### Change in volume per atom and maximum gap near the Fermi level of point defects in crystals that contain aluminium

The table below lists 9 point defects in crystals that contain aluminium. For each crystal it gives the change in volume per atom and maximum gap near the Fermi level. All values were calculated with PBEsol in Quantum ESPRESSO 7.5.

```
crystal,crystal structure,defect,change in volume (%),max. gap near the Fermi level (eV)
GaAlN2,Pmn2_1,"Pb-doped, cell of 32 atoms",3.555,1.7
ScAl3N4,Pm,6.25% Si,4.995,1.6
Al2GaF9,Cmmm,"Cl-doped, cell of 24 atoms",4.466,4.3
Al2CdS4,I-4,"Au-doped, cell of 35 atoms",-0.550,2.0
AlGa2N3,Immm,16.7% C,2.225,0.3
Al5InAs4P2,Pmm2,"O-doped, cell of 24 atoms",-4.565,0.4
Rb2KAlF6,Fm-3m,"Hg-doped, cell of 40 atoms",0.658,3.6
GaAl3N4,Pm-3m,"C-doped, cell of 32 atoms",0.999,1.5
ScAlO3,R3c,"Mg-doped, cell of 40 atoms",1.844,4.7
```

- The change in volume per atom does not rise or fall in any clear way with the maximum gap near the Fermi level. For these crystals, the two seem unrelated.
- Some crystals contain nitrogen. There are 4 of them. On average, their maximum gap near the Fermi level is 1.3 eV. For the others, the average is 3.0 eV.
- Let us start with the maximum gap near the Fermi level. Mg-doped ScAlO3 has the largest maximum gap near the Fermi level in the table, at 4.7 eV. AlGa2N3 with 16.7% C has the smallest, at 0.3 eV.